I ran PBEsol calculations in Quantum ESPRESSO for 6 crystals of space group I4_1/a, and the table gives the elastic constant C13, lattice parameter c, entropy at 298 K and transverse speed of sound that came out of them.

```
crystal  C13 (GPa)  c (Å)  entropy at 298 K (J/(K·mol of atoms))  transverse speed of sound (km/s)
SrWS4        29.02  15.44                                   36.1                             1.632
MoPbO4       54.30  11.96                                   26.5                             1.956
SrMoO4       46.23  11.89                                   22.6                             2.657
SrWO4        44.69  11.82                                   23.5                             2.245
ZrGeO4      137.23  10.52                                   16.1                             3.886
HfGeO4      140.65  10.47                                   16.9                             3.403
```

Of all the crystals here, HfGeO4 has the highest elastic constant C13 (140.65 GPa), while SrWS4 has the lowest (29.02 GPa). A higher entropy at 298 K usually goes with a lower elastic constant C13 here. The tendency does not hold for MoPbO4 and SrMoO4. The entropy at 298 K of MoPbO4 is 26.5 J/(K·mol of atoms) and that of SrMoO4 is 22.6 J/(K·mol of atoms), but the elastic constant C13 of MoPbO4, 54.30 GPa, is higher than the 46.23 GPa of SrMoO4. The 3 crystals that contain strontium have a mean elastic constant C13 of 39.98 GPa, the others one of 110.73 GPa.